Below are 17 crystals of two elements. Their density and maximum zone-centre phonon frequency without LO shift were calculated using PET-OMAD-S as implemented in UPET. The mean atomic mass is not a calculated result but follows from the formula.

| crystal | structure | mean atomic mass (u) | density (g/cm³) | max. phonon at Γ, no LO shift (cm⁻¹) |
|---|---|---|---|---|
| RbN3 | P4/mmm | 32 | 2.76 | 2132.0 |
| CsN2 | I4/mmm | 54 | 3.51 | 1927.5 |
| BaN2 | I4/mmm | 55 | 5.10 | 1581.5 |
| CO2 | P4_32_12 | 15 | 3.24 | 1238.5 |
| MoB2 | P6/mmm | 39 | 7.54 | 850.5 |
| Li2O | Pn-3m | 10 | 1.40 | 740.9 |
| ZrO2 | Pca2_1 | 41 | 6.08 | 699.2 |
| SrP | P-62m | 59 | 3.59 | 418.0 |
| BaSi2 | P4_332 | 64 | 4.32 | 359.5 |
| Pd2Si | P6_3/mmc | 80 | 9.62 | 335.9 |
| MgRu | P4/mmm | 63 | 6.94 | 331.5 |
| MnCo2 | CdI2 type | 58 | 9.59 | 320.2 |
| HgS | wurtzite | 116 | 7.63 | 284.6 |
| VRe4 | Fmmm | 159 | 18.46 | 270.1 |
| MgZr | CsCl type | 58 | 4.54 | 267.2 |
| SnBr2 | rutile | 93 | 4.36 | 141.5 |
| CdBi2 | I4_122 | 177 | 8.80 | 128.2 |

The highest maximum zone-centre phonon frequency without LO shift belongs to RbN3 (2132.0 cm⁻¹), the lowest maximum zone-centre phonon frequency without LO shift to CdBi2 (128.2 cm⁻¹). On the whole, the mean atomic mass is lower where the maximum zone-centre phonon frequency without LO shift is higher.

Not every pair fits. Pd2Si has a maximum zone-centre phonon frequency without LO shift of 335.9 cm⁻¹ and MgZr one of 267.2 cm⁻¹, yet the mean atomic mass of Pd2Si (80 u) is higher than that of MgZr (58 u). The 3 crystals that contain nitrogen have a mean maximum zone-centre phonon frequency without LO shift of 1880.3 cm⁻¹, against 456.1 cm⁻¹ for the rest.